### Crystals of space group P4/nmm: transverse speed of sound, minimum optical phonon frequency and Young's modulus

Below are 8 crystals of space group P4/nmm. The columns give their transverse speed of sound, minimum optical phonon frequency and Young's modulus. These values come from LDA calculations in GPAW 26.7.0.

| crystal | transverse speed of sound (km/s) | min. optical phonon at Γ (cm⁻¹) | Young's modulus (GPa) |
|---|---|---|---|
| TiSiSe | 4.20 | 143.56 | 237.1 |
| LiZrSiP | 4.58 | 128.12 | 215.8 |
| NaCuS | 2.73 | 95.87 | 80.4 |
| CaAgTeF | 2.15 | 57.71 | 77.4 |
| NaCuSe | 2.16 | 50.58 | 63.2 |
| NaLiSe | 2.64 | 101.98 | 55.5 |
| CsLiSe | 1.78 | 58.25 | 36.5 |
| CaZnSbF | 1.49 | 46.79 | 34.4 |

TiSiSe has the highest minimum optical phonon frequency in the table, at 143.56 cm⁻¹. CaZnSbF has the lowest, at 46.79 cm⁻¹. Crystals with a higher transverse speed of sound mostly have a higher minimum optical phonon frequency as well. This is a tendency, not a strict rule. NaCuSe and CsLiSe go against this tendency. NaCuSe has the higher transverse speed of sound, 2.16 km/s against 1.78 km/s. Yet its minimum optical phonon frequency is lower, 50.58 cm⁻¹ against 58.25 cm⁻¹.